## Ionisation energy, band gap and electron affinity for a set of films that contain sulfur

For 10 films that contain sulfur, the table gives ionisation energy, band gap and electron affinity. The values come from r2SCAN calculations that I run in VASP 6.6.1. I relaxed the crystal structures beforehand with PBE, a different method from the one behind these values.

| crystal | crystal structure | film | ionisation energy (eV) | band gap (eV) | electron affinity (eV) |
|---|---|---|---|---|---|
| Al2SeS(100) | Pmn2_1 | 11.2 Å | 5.49 | 1.48 | 4.01 |
| Cd3SeS2(11-20) | P3m1 | 8.5 Å | 6.18 | 1.95 | 4.23 |
| InAgS2(110) | I-42d | 6.3 Å | 6.08 | 1.80 | 4.28 |
| TiSnS4(110) | Imma | 5.1 Å | 6.30 | 1.14 | 5.16 |
| CdS(110) | zinc blende | 18.7 Å | 6.26 | 1.74 | 4.52 |
| BaSeS(010) | Cc | 7.4 Å | 3.94 | 1.36 | 2.58 |
| Ca2Zn2SeS3(11-20) | P3m1 | 4.2 Å | 5.81 | 3.16 | 2.65 |
| Zn2SeS(10-10) | P6_3mc | 10.3 Å | 5.85 | 1.84 | 4.01 |
| PbS(110) | rock salt | 4.3 Å | 5.02 | 2.07 | 2.95 |
| Al2CS(11-20) | R3m | 3.5 Å | 5.01 | 2.21 | 2.80 |

Of all the crystals here, TiSnS4(110) comes out with the largest electron affinity (5.16 eV), while BaSeS(010) has the smallest (2.58 eV). Crystals with a larger electron affinity mostly have a higher ionisation energy as well, though not without exception. Compare PbS(110) with Ca2Zn2SeS3(11-20). The electron affinity is 2.95 eV for PbS(110) and 2.65 eV for Ca2Zn2SeS3(11-20). The ionisation energy is 5.02 eV and 5.81 eV. So PbS(110) has the larger electron affinity and yet the lower ionisation energy.